**Results for crystals of three elements: volume per atom, effective electron mass and minimum direct gap**

The table lists volume per atom, effective electron mass and minimum direct gap for 6 crystals of three elements, calculated with PBEsol in VASP 6.6.1.

| crystal | structure | volume per atom (Å³) | electron mass (mₑ) | minimum direct gap (eV) |
|---|---|---|---|---|
| Mg4Te3Se | P3m1 | 31.47 | 0.2 | 1.9 |
| Ba2In2O5 | Ima2 | 16.80 | 0.2 | 1.0 |
| Al2SbAs | Pmn2_1 | 25.94 | 0.3 | 0.8 |
| CaMgO2 | P3m1 | 14.61 | 0.5 | 2.9 |
| YBO3 | cubic perovskite | 8.17 | 0.5 | 3.7 |
| Li3GaO3 | R32 | 13.51 | 0.5 | 2.2 |

The volume per atom ranges from 8.17 Å³ for YBO3 to 31.47 Å³ for Mg4Te3Se. As a rule, though not without exceptions, a crystal with a larger effective electron mass has a smaller volume per atom. The comparison between Al2SbAs and Ba2In2O5 breaks the pattern. The effective electron mass is 0.3 mₑ for Al2SbAs and 0.2 mₑ for Ba2In2O5, but the volume per atom of Al2SbAs, 25.94 Å³, is larger than the 16.80 Å³ found for Ba2In2O5.